Density and mean nearest-neighbour distance of crystals of three elements

The calculations cover 10 crystals of three elements. They were run with PET-OMat-S+D3(BJ) in UPET 0.3.1. The table collects the resulting density and mean nearest-neighbour distance. The mean atomic mass is not a calculated result. It follows directly from the formula.

| crystal | mean atomic mass (u) | density (g/cm³) | mean nearest-neighbour distance (Å) |
|---|---|---|---|
| H4C8N (P-1) | 8.8 | 1.45 | 1.18 |
| VPO5 (C2/c) | 23.1 | 3.38 | 1.62 |
| AlGa4N5 (Cm) | 37.6 | 5.53 | 1.93 |
| AlB3As4 (Imm2) | 44.9 | 3.74 | 2.01 |
| La2TiO5 (Pnma) | 50.7 | 5.48 | 2.08 |
| SiSeS (P2/m) | 46.4 | 3.89 | 2.36 |
| Mg2PI (R3m) | 51.6 | 2.96 | 2.53 |
| Cd2AsCl (R3m) | 83.8 | 4.75 | 2.62 |
| GaCuI4 (P2/m) | 106.8 | 5.88 | 2.71 |
| Hg3Te2Se (I-4m2) | 156.0 | 7.79 | 2.77 |

The mean nearest-neighbour distance and the mean atomic mass tend to go together. A larger mean nearest-neighbour distance mostly comes with a higher mean atomic mass. Compare SiSeS with La2TiO5. The mean nearest-neighbour distance of SiSeS is larger, 2.36 Å against 2.08 Å. But the mean atomic mass of SiSeS is lower, 46.4 u against 50.7 u.